**Band gap, electron affinity, surface energy and ionisation energy of films that contain cadmium**

Below are the band gap, electron affinity, surface energy and ionisation energy of 9 films that contain cadmium. All values were calculated with PBE using GPAW 26.7.0.

| crystal | crystal structure | film | band gap (eV) | electron affinity (eV) | surface energy (J/m²) | ionisation energy (eV) |
|---|---|---|---|---|---|---|
| Zn2CdSe3(010) | Imm2 | 6.2 Å | 1.68 | 4.1 | 0.3 | 5.75 |
| Cd4SeS3(010) | Cm | 8.5 Å | 1.74 | 4.3 | 0.3 | 6.03 |
| HfCdO3(001) | C2/m | 7.1 Å | 2.67 | 3.5 | 0.8 | 6.17 |
| CdTe(10-10) | wurtzite | 16.1 Å | 1.09 | 4.2 | 0.2 | 5.29 |
| CdSnO3(100) | C2/m | 17.4 Å | 0.77 | 6.1 | 0.7 | 6.85 |
| CaCdAsCl(11-20) | P-6m2 | 4.7 Å | 2.19 | 2.6 | 0.2 | 4.78 |
| CdSe(11-20) | NiAs type | 4.1 Å | 1.26 | 4.8 | 0.1 | 6.03 |
| ZnCd2Te3(11-20) | P3m1 | 6.9 Å | 1.53 | 3.8 | 0.2 | 5.30 |
| BeCd2Se2S(010) | Imm2 | 18.4 Å | 1.24 | 4.2 | 0.3 | 5.41 |

On the whole, the electron affinity goes down as the band gap goes up, although some crystals may not fit the trend. Compare Cd4SeS3(010) with ZnCd2Te3(11-20). The band gap is larger for Cd4SeS3(010) (1.74 eV against 1.53 eV), but the electron affinity of Cd4SeS3(010) is larger (4.3 eV against 3.8 eV). Likewise, CdSe(11-20) has a larger band gap than CdTe(10-10) (1.26 eV and 1.09 eV), while its electron affinity is larger, with 4.8 eV for CdSe(11-20) and 4.2 eV for CdTe(10-10). The band gap ranges from 0.77 eV for CdSnO3(100) up to 2.67 eV for HfCdO3(001).